# Calculated distance to the site's neighbours, maximum gap near the Fermi level and change in volume per atom of point defects in crystals that contain aluminium

Here you'll find 8 point defects in crystals that contain aluminium. For each, the distance to the site's neighbours, maximum gap near the Fermi level and change in volume per atom were calculated with PBE+D3 in CP2K.

```
crystal      crystal structure                                                               defect  mean distance to neighbours (Å)  max. gap near the Fermi level (eV)  change in volume (%)
GaAlAs2                     Cm                      25% Se, −0.8% biaxial strain in the (100) plane                             2.54                                0.23                  2.62
AlGa3Sb2As2              P-4m2                                                             16.7% Zn                             2.49                                0.23                 −0.88
Al7As6P                   Imm2                                           Ge-doped, cell of 28 atoms                             2.52                                0.91                  0.76
Al2GaAs3                 I-4m2                                                              16.7% S                             2.46                                0.94                 −0.64
Al4AsP3                   Amm2  Te-doped, −1.2% biaxial strain in the (001) plane, cell of 32 atoms                             2.64                                1.02                  0.66
Al2Se2BrCl                Pmm2   O-doped, −1.2% biaxial strain in the (001) plane, cell of 24 atoms                             1.74                                1.04                 −0.30
Al4As3P                   Pmm2                                           Sb-doped, cell of 32 atoms                             2.62                                1.33                  1.61
GaAlN2                    P3m1                                                             11.1% Ge                             1.94                                2.33                  1.15
```

Knowing the maximum gap near the Fermi level of a crystal here doesn't tell you much about its change in volume per atom.